Calculated formation energy, bulk modulus, mean nearest-neighbour distance and shear modulus of crystals of space group Pm that contain phosphorus

For 7 crystals of space group Pm that contain phosphorus, the formation energy, bulk modulus, mean nearest-neighbour distance and shear modulus were computed with PET-MAD-S 1.6 using UPET, and the results are collected in the following table.

| crystal | formation energy (eV/atom) | bulk modulus (GPa) | mean nearest-neighbour distance (Å) | shear modulus (GPa) |
|---|---|---|---|---|
| Al7GaP8 | −0.7040 | 81.4 | 2.368 | 48.24 |
| NaLaZn3CdP4 | −0.6991 | 63.6 | 2.542 | 36.21 |
| Al6Sb2AsP3 | −0.4965 | 65.5 | 2.438 | 37.85 |
| Al2GaIn3As4P2 | −0.4568 | 64.4 | 2.472 | 33.53 |
| AlGa7SbAs5P2 | −0.4363 | 65.2 | 2.428 | 40.67 |
| Al6Sb3As2P | −0.4055 | 59.5 | 2.496 | 33.15 |
| In2AsP | −0.3752 | 60.2 | 2.579 | 26.75 |

The mean nearest-neighbour distances range from 2.368 Å for Al7GaP8 to 2.579 Å for In2AsP. The shear moduli roughly run against the mean nearest-neighbour distances, with the lower shear moduli found mostly among the crystals of larger mean nearest-neighbour distance. Compare NaLaZn3CdP4 and Al2GaIn3As4P2: the mean nearest-neighbour distance is larger for NaLaZn3CdP4 (2.542 Å against 2.472 Å), whereas the shear modulus of NaLaZn3CdP4 is higher (36.21 GPa against 33.53 GPa). This does not follow the tendency.